In the following table, 14 films that contain palladium are compared by their density of states near the Fermi level and mean nearest-neighbour distance. These values come from calculations with PBEsol in VASP 6.6.1.

```
crystal          crystal structure                     film  DOS within 0.2 eV of the Fermi level (states/eV per atom)  mean nearest-neighbour distance (Å)
AuPdSn8(010)                     –  12 Å, Sn at the surface                                                       0.45                               2.7705
LuPd3(111)              Cu3Au type                    4.6 Å                                                       0.65                               2.7597
Au2Pd3(001)                      –  10 Å, Au at the surface                                                       1.26                               2.7384
Mn3AuPd2(010)                 Cmmm                   18.1 Å                                                       0.67                               2.6823
PdPt(11-20)                   R-3m                    6.9 Å                                                       1.82                               2.6372
AgPdRh2(110)                     –   8 Å, Ag at the surface                                                       1.66                               2.6358
TiZnPd2(110)                P4/mmm                    4.6 Å                                                       0.68                               2.5638
MnPdGe(10-10)                P-62m                   10.2 Å                                                       0.47                               2.5342
CoNiPd2(110)                  Pmm2                    6.4 Å                                                       1.34                               2.4728
Ni5Pd2(100)                   C2/m                   12.0 Å                                                       1.65                               2.4692
Pd7Se2(010)                 P2_1/c                    8.0 Å                                                       0.68                               2.4390
PdPtAs4(001)                P2_1/c                    9.0 Å                                                       0.42                               2.4372
NiPdGe2(010)                P2_1/m                    3.5 Å                                                       0.59                               2.3971
Co3PdPt2O6(010)               C2/m                    4.2 Å                                                       0.90                               1.8601
```

Looking at the mean nearest-neighbour distance, the two ends of the range are AuPdSn8(010) with 2.7705 Å and Co3PdPt2O6(010) with 1.8601 Å. Knowing the mean nearest-neighbour distance of a crystal here does not say much about its density of states near the Fermi level.